For 11 crystals of three elements, the density and volume per atom were calculated with RPBE using VASP, and the results are collected in the table. Unlike the other columns, the mean atomic mass did not come from the calculations. It followed directly from the formula.

| crystal | structure | mean atomic mass (u) | density (g/cm³) | volume per atom (Å³) |
|---|---|---|---|---|
| Al2SbP | R3m | 51.67 | 3.33 | 25.81 |
| SnSiO4 | P-3m1 | 35.13 | 2.58 | 22.64 |
| Al2BAs3 | I-4m2 | 48.26 | 3.89 | 20.62 |
| Si6GeC | R3 | 31.64 | 3.20 | 16.41 |
| LaFe2P2 | I4/mmm | 62.51 | 6.39 | 16.25 |
| PtIrSi2 | P4/mmm | 110.87 | 12.96 | 14.20 |
| TiWSi4 | F222 | 57.34 | 6.78 | 14.04 |
| Mg3CdO4 | P-43m | 31.17 | 3.78 | 13.69 |
| CoNiSi4 | P4/mmm | 38.33 | 4.83 | 13.19 |
| AlNiCu2 | F-43m | 53.19 | 7.08 | 12.47 |
| TaCrN2 | Pmm2 | 65.24 | 11.04 | 9.81 |

On the whole, the volume per atom was smaller where the density was higher, although the tendency was not strict. Comparing LaFe2P2 with Mg3CdO4 went against the tendency: the density of LaFe2P2 was higher (6.39 g/cm³ against 3.78 g/cm³), yet its volume per atom was larger (16.25 Å³ against 13.69 Å³).

LaFe2P2 took up more volume per atom than Mg3CdO4 and was still denser. The reason was the mean atomic mass, which was 62.51 u for LaFe2P2 and 31.17 u for Mg3CdO4. Another exception was found for PtIrSi2 and CoNiSi4. Although the density of PtIrSi2 was higher (12.96 g/cm³, compared with 4.83 g/cm³ for CoNiSi4), its volume per atom of 14.20 Å³ was larger than the 13.19 Å³ of CoNiSi4. The mean atomic mass explained the result: 110.87 u for PtIrSi2 against 38.33 u for CoNiSi4. This difference more than made up for the larger volume per atom of PtIrSi2, so PtIrSi2 was the denser crystal. Among the crystals in the table, 3 contain aluminium. Their mean volume per atom came to 19.63 Å³, while the remaining crystals averaged 15.03 Å³. Al2SbP gave the largest volume per atom of all the crystals listed (25.81 Å³), and TaCrN2 gave the smallest volume per atom (9.81 Å³).